I ran 11 crystals of space group P-42m through VASP 6.6.1 at the r2SCAN level. The table gives their minimum direct gap, density and volume per atom. The mean atomic mass follows from the formula alone. The calculations don't give it.

| crystal | minimum direct gap (eV) | density (g/cm³) | volume per atom (Å³) | mean atomic mass (u) |
|---|---|---|---|---|
| Ag2HgI4 | 1.4 | 5.71 | 38.392 | 132 |
| Cu2HgI4 | 0.6 | 5.90 | 33.600 | 119 |
| AlIn7As8 | 0.4 | 5.36 | 27.690 | 89 |
| AlIn7P8 | 1.3 | 4.48 | 24.979 | 67 |
| ZrHf3Se8 | 0.7 | 7.35 | 23.691 | 105 |
| Li2VCuS4 | 1.7 | 2.26 | 23.544 | 32 |
| Si14GePb | 0.2 | 3.28 | 21.276 | 42 |
| ZrHf3S8 | 1.2 | 6.01 | 20.344 | 74 |
| Y2GaInN4 | 0.8 | 5.52 | 15.742 | 52 |
| Sc2GaInN4 | 2.3 | 4.90 | 13.991 | 41 |
| ZrHf3O8 | 5.1 | 9.48 | 11.021 | 63 |

The largest volume per atom in the table belongs to Ag2HgI4 (38.392 Å³). The smallest belongs to ZrHf3O8 (11.021 Å³). If you sort by mean atomic mass, the volume per atom mostly rises along with it. A higher mean atomic mass tends to mean a larger volume per atom.

ZrHf3O8 and Li2VCuS4 go against this. ZrHf3O8 has the higher mean atomic mass of the two (63 u against 32 u), but its volume per atom is smaller: 11.021 Å³ against 23.544 Å³. The series ZrHf3O8 11.021 Å³, ZrHf3S8 20.344 Å³, ZrHf3Se8 23.691 Å³ changes just one element, down a group. The volume per atom goes up each time.